**Mean nearest-neighbour distance and surface energy of films with (010) faces, calculated values**

Using MACE 0.3.16 at the MACE-MPA-0+D3(BJ) level, I obtained the mean nearest-neighbour distance and surface energy of 15 films with (010) faces, as listed below.

| crystal | crystal structure | film | mean nearest-neighbour distance (Å) | surface energy (J/m²) |
|---|---|---|---|---|
| TiVO4(010) | Pmn2_1 | 3.7 Å | 1.83 | 0.763 |
| Ti2N2O(010) | Cmc2_1 | 9.0 Å | 1.84 | 1.483 |
| Al4SbAs3(010) | Cm | 10.3 Å | 2.45 | 0.828 |
| TiPtSi(010) | Pnma | 7.6 Å | 2.45 | 2.933 |
| YScIn2N4(010) | C2/m | 5.0 Å | 2.25 | 2.248 |
| HfO2(010) | P2_1/c | 10.3 Å | 2.03 | 2.810 |
| TiSiO4(010) | Cmmm | 9.5 Å | 1.82 | 1.351 |
| Ag2O3(010) | Fdd2 | 9.6 Å | 2.02 | 1.077 |
| CdSbS2Br(010) | C2/m | 7.8 Å | 2.57 | 0.456 |
| LiTaO3(010) | Cmcm | 7.5 Å | 1.88 | 2.873 |
| Al2In2PN3(010) | Cm | 8.8 Å | 1.98 | 1.320 |
| YTaO4(010) | P2/c | 16.6 Å | 1.98 | 0.925 |
| GaAlN2(010) | Cm | 7.9 Å | 1.87 | 2.264 |
| MgZn2O3(010) | Imm2 | 14.5 Å | 1.95 | 1.278 |
| Mg2Be4P3N(010) | Cm | 5.3 Å | 1.99 | 1.197 |

The surface energy is highest for TiPtSi(010), with 2.933 J/m², and lowest for CdSbS2Br(010), with 0.456 J/m². I looked for a connection between the mean nearest-neighbour distance and the surface energy but see none that is clear. Nearly the same mean nearest-neighbour distance does not mean the same surface energy here: HfO2(010) has 2.03 Å and 2.810 J/m², Ag2O3(010) has 2.02 Å and 1.077 J/m².